Crystals of space group I4/mmm: calculated elastic constant C33 and maximum zone-centre phonon frequency without LO shift

For this exercise we took 16 crystals of space group I4/mmm and calculated their elastic constant C33 and maximum zone-centre phonon frequency without LO shift with PET-OMat-S, using UPET. The results are in the table.

| crystal | C33 (GPa) | max. phonon at Γ, no LO shift (cm⁻¹) |
|---|---|---|
| Ta2MoC3 | 590.90 | 659 |
| Hf2TiC3 | 483.29 | 700 |
| Hf2Nb2AlN5 | 472.82 | 591 |
| Zr2HfN3 | 461.33 | 487 |
| YSc2N3 | 347.75 | 573 |
| ZrRu2Si2 | 283.64 | 476 |
| Al3Mo2 | 266.93 | 369 |
| MnFe3Pt4 | 252.70 | 239 |
| Al2Ru | 250.29 | 433 |
| ZrFe2Ge2 | 181.45 | 339 |
| Fe4Co3Ni | 175.44 | 273 |
| NiCu2Ag | 167.56 | 234 |
| ZrFe2Sn2 | 141.76 | 225 |
| YAl8Au4 | 123.56 | 401 |
| AlSn2 | 23.86 | 188 |
| Cs5Sr2Bi3 | 20.26 | 101 |

The highest elastic constant C33 in the table belonged to Ta2MoC3, with 590.90 GPa, and the lowest to Cs5Sr2Bi3, with 20.26 GPa. Next we compared the maximum zone-centre phonon frequency without LO shift with the elastic constant C33. Crystals with a higher maximum zone-centre phonon frequency without LO shift mostly had a higher elastic constant C33 as well, though not in every case. The trend breaks for YAl8Au4 and MnFe3Pt4. Although the maximum zone-centre phonon frequency without LO shift of YAl8Au4 is higher (401 cm⁻¹, compared with 239 cm⁻¹ for MnFe3Pt4), the elastic constant C33 of YAl8Au4 is lower (123.56 GPa, compared with 252.70 GPa). Among the crystals, 3 contain hafnium. Their mean elastic constant C33 was 472.48 GPa, while the others had a mean elastic constant C33 of 217.39 GPa.